### Calculated values of Poisson's ratio and formation energy for crystals of three elements

In the table that follows, 16 crystals of three elements are listed together with their Poisson's ratio and formation energy. These values were not measured but calculated, with PBEsol in VASP 6.6.1.

| crystal | structure | Poisson's ratio | formation energy (eV/atom) |
|---|---|---|---|
| AlGa2F9 | P-3m1 | 0.280 | −2.927 |
| TaSbO5 | P2/m | 0.297 | −2.109 |
| Ca4Te3Se | Pm-3m | 0.239 | −1.720 |
| Y3ScSb4 | Pm-3m | 0.260 | −1.121 |
| TaNbP2 | Imm2 | 0.262 | −1.063 |
| RuBiO3 | R3c | 0.349 | −1.036 |
| MgSiN2 | P3m1 | 0.279 | −0.961 |
| BeGeN2 | I-42d | 0.209 | −0.776 |
| AlCuPt2 | P4/mmm | 0.316 | −0.717 |
| MnBe3Se4 | P-43m | 0.301 | −0.611 |
| BaAlGe | P-6m2 | 0.197 | −0.506 |
| BaMgSi | P4/nmm | 0.226 | −0.435 |
| CdHg3S4 | P-43m | 0.378 | −0.283 |
| Mn2ZnAl | P4/mmm | 0.259 | −0.075 |
| Li2CdIr | F-43m | 0.391 | −0.027 |
| AlMoC2 | P-6m2 | 0.326 | 0.196 |

Between the Poisson's ratio and the formation energy, no clear relation could be made out for these crystals. The Poisson's ratio of AlGa2F9, 0.280, lay close to that of MgSiN2, 0.279. Their formation energy, on the other hand, was clearly different: −2.927 eV/atom against −0.961 eV/atom.